Calculated volume per atom, formation energy and density for 10 crystals that contain phosphorus. Method PET-OMAD-S+D3(BJ), program UPET 0.3.1. Note on mean atomic mass: derived from the formula only.

| crystal | structure | mean atomic mass (u) | volume per atom (Å³) | formation energy (eV/atom) | density (g/cm³) |
|---|---|---|---|---|---|
| Al4AsP3 | Amm2 | 34.5 | 20.5 | -0.4689 | 2.792 |
| Al4As3P | P-43m | 45.5 | 21.6 | -0.3931 | 3.488 |
| AlGaIn2P4 | R3m | 56.3 | 22.2 | -0.2681 | 4.215 |
| AlInAsP | I2_12_12_1 | 61.9 | 23.3 | -0.2852 | 4.411 |
| GaInP2 | Amm2 | 61.6 | 22.0 | -0.2408 | 4.641 |
| GaInP2 | Aem2 | 61.6 | 22.0 | -0.2545 | 4.657 |
| BiPS4 | I-4 | 61.4 | 21.7 | -0.3512 | 4.690 |
| Al3In5P4N4 | P3m1 | 52.2 | 17.8 | -0.1856 | 4.864 |
| GaInAsP | Cm | 72.6 | 23.3 | -0.1978 | 5.166 |
| AlIn4Sb3P2 | R3m | 91.3 | 28.6 | -0.0106 | 5.311 |

The highest density belongs to AlIn4Sb3P2 (5.311 g/cm³) and the lowest to Al4AsP3 (2.792 g/cm³). In most rows a higher formation energy goes with a higher density. AlGaIn2P4 vs BiPS4: the formation energy of AlGaIn2P4 is higher (-0.2681 eV/atom vs -0.3512 eV/atom), its density lower (4.215 g/cm³ vs 4.690 g/cm³). Contrary to the trend. Mean density: 4.752 g/cm³ for the 7 crystals that contain indium, 3.657 g/cm³ for the others.